Calculated electron affinity, ionisation energy and band gap of films with (010) faces

The table collects vdW-DF2 results from SIESTA 5.4.2 for the electron affinity, ionisation energy and band gap of 8 films with (010) faces. The structures come from a prior relaxation with PBEsol.

| crystal | crystal structure | film | electron affinity (eV) | ionisation energy (eV) | band gap (eV) |
|---|---|---|---|---|---|
| PdSeS(010) | P2_1/c | 5.7 Å | 4.916 | 5.5 | 0.6 |
| GaInN2(010) | Cm | 6.7 Å | 4.844 | 5.7 | 0.9 |
| Pb2O3(010) | Cmcm | 22.2 Å | 4.292 | 5.3 | 1.0 |
| Ge3Sn(010) | P2_1/m | 8.2 Å, H-capped | 4.084 | 5.0 | 0.9 |
| CaCdS2O8(010) | Amm2 | 6.9 Å | 4.035 | 7.8 | 3.8 |
| NaLiY2Se4(010) | C2/m | 10.1 Å | 3.221 | 4.6 | 1.4 |
| KIO3(010) | P2_1/m | 9.6 Å | 3.217 | 6.5 | 3.3 |
| YTaO4(010) | P2/c | 5.4 Å | 3.154 | 7.8 | 4.7 |

A larger band gap largely goes together with a smaller electron affinity, though not for every pair of crystals. Compared with Ge3Sn(010), Pb2O3(010) has a larger band gap (1.0 eV against 0.9 eV) but a larger electron affinity (4.292 eV against 4.084 eV), contrary to the trend. With 4.7 eV, YTaO4(010) tops the table in band gap, and PdSeS(010) comes last with 0.6 eV.